Crystals that contain oxygen and their density and mean nearest-neighbour distance

Here we have 17 crystals that contain oxygen, and for each one the table lists the density and mean nearest-neighbour distance, which we calculated with PET-OMAD-S in UPET 0.3.1.

| crystal | structure | density (g/cm³) | mean nearest-neighbour distance (Å) |
|---|---|---|---|
| CdSO4 | Cmcm | 4.4 | 1.612 |
| TiPO4 | Cmcm | 3.7 | 1.615 |
| AlSiGeO6 | P2 | 2.6 | 1.665 |
| ReWO6 | Pmma | 7.2 | 1.879 |
| VRuO4 | P2_1/c | 6.6 | 1.916 |
| MgScGaO4 | R3m | 4.3 | 1.972 |
| MgZn3O4 | P3m1 | 5.0 | 1.972 |
| PdIrO2 | R-3m | 11.0 | 2.011 |
| NiBiO3 | R3c | 9.4 | 2.014 |
| ZrHf3O8 | P-4m2 | 9.6 | 2.056 |
| InAgO2 | P6_3/mmc | 7.2 | 2.093 |
| Ba2HfTiO6 | P4mm | 7.3 | 2.132 |
| NaLaTa2O6 | P4/mmm | 8.1 | 2.155 |
| Sr2PdO3 | Immm | 6.2 | 2.156 |
| Ba3SrZr2Nb2O12 | I4mm | 6.3 | 2.208 |
| Zn4SO3 | Pm-3m | 6.3 | 2.246 |
| Na8SO3 | Pm-3m | 2.2 | 2.489 |

So here the mean nearest-neighbour distance doesn't follow the density in any obvious way. For mean nearest-neighbour distance, the two ends are Na8SO3 at 2.489 Å and CdSO4 at 1.612 Å.